We calculated the maximum atomic spin moment, formation energy and mean nearest-neighbour distance of 10 crystals that contain rhodium with PBE, using VASP, and collected the results in the table below.

| crystal | max. spin moment of an atom (μB) | formation energy (eV/atom) | mean nearest-neighbour distance (Å) |
|---|---|---|---|
| Sr2RhS2O2 (Imm2) | 0.460 | -1.467 | 2.29 |
| Mn4RhIr3Si4 (Pm) | 3.386 | -0.553 | 2.44 |
| Sc4FeCo3Rh4 (P2/m) | 2.350 | -0.541 | 2.59 |
| MnRh2Sn (Heusler) | 3.802 | -0.418 | 2.73 |
| NiRh2Sn (Heusler) | 0.641 | -0.238 | 2.68 |
| Ga2Fe3Co3Rh2 (P4mm) | 2.977 | -0.230 | 2.51 |
| Co2PtRh (Cmmm) | 1.865 | -0.007 | 2.63 |
| Fe5CuRh4 (P4/m) | 3.143 | 0.026 | 2.57 |
| Co2Rh (C2/m) | 1.860 | 0.066 | 2.53 |
| Co2Rh (CdI2 type) | 1.817 | 0.071 | 2.51 |

Knowing the mean nearest-neighbour distance of a crystal in this table says little about its maximum atomic spin moment. The largest maximum atomic spin moment belongs to MnRh2Sn (3.802 μB), the smallest maximum atomic spin moment to Sr2RhS2O2 (0.460 μB).